I calculated the density, mean nearest-neighbour distance and formation energy for 20 crystals of four elements with vdW-DF2, using SIESTA, and list the results below.

```
crystal     structure  density (g/cm³)  mean nearest-neighbour distance (Å)  formation energy (eV/atom)
RbKCd2F6        Fm-3m              4.2                                 2.45                      -2.763
Zn3HgSe2S2       P3m1              5.2                                 2.49                      -0.780
NaCNO             R3m              1.9                                 1.54                      -1.234
Sr2ZrTiO6        Pmna              4.9                                 2.16                      -3.647
Zr2HfTiSi4         Pm              6.1                                 2.62                      -0.561
ZrHfPb2O6          Cm              8.3                                 2.18                      -2.870
ScTaSi2O8       I-4m2              5.1                                 1.73                      -3.228
TiIrRu2O8        P2/m              6.9                                 2.01                      -1.874
Ba3Hf2SnO9     P4/mmm              7.3                                 2.31                      -3.413
Li2ZnCdF6          R3              4.3                                 2.00                      -3.019
Sr2ZrRuO6        Pmna              5.4                                 2.18                      -2.981
ZrTiPb2O6          Cm              7.2                                 2.07                      -2.747
Li8PH2N           I-4              1.1                                 1.98                      -0.655
HfIn2SiO7          Cm              5.6                                 1.87                      -2.507
RbKCa2F6        Fm-3m              2.9                                 2.45                      -3.870
Ba3Ti2SnO9       Pmm2              5.8                                 2.17                      -3.226
Ca2ZnCdO4       P-42m              4.0                                 2.15                      -2.419
Ba3Zr2SnO9     P4/mmm              6.0                                 2.32                      -3.376
Sr2ZrHfO6        Pmna              6.1                                 2.22                      -3.784
Ti4ZnGaC2       P-6m2              5.0                                 2.34                      -0.664
```

I find the largest value of density for ZrHfPb2O6, 8.3 g/cm³, and the smallest for Li8PH2N, 1.1 g/cm³. The mean nearest-neighbour distance and the density do not follow each other in any clear way here. Although the mean nearest-neighbour distance of ZrHfPb2O6 (2.18 Å) is close to that of Ca2ZnCdO4 (2.15 Å), their values of density, 8.3 g/cm³ and 4.0 g/cm³, are well separated.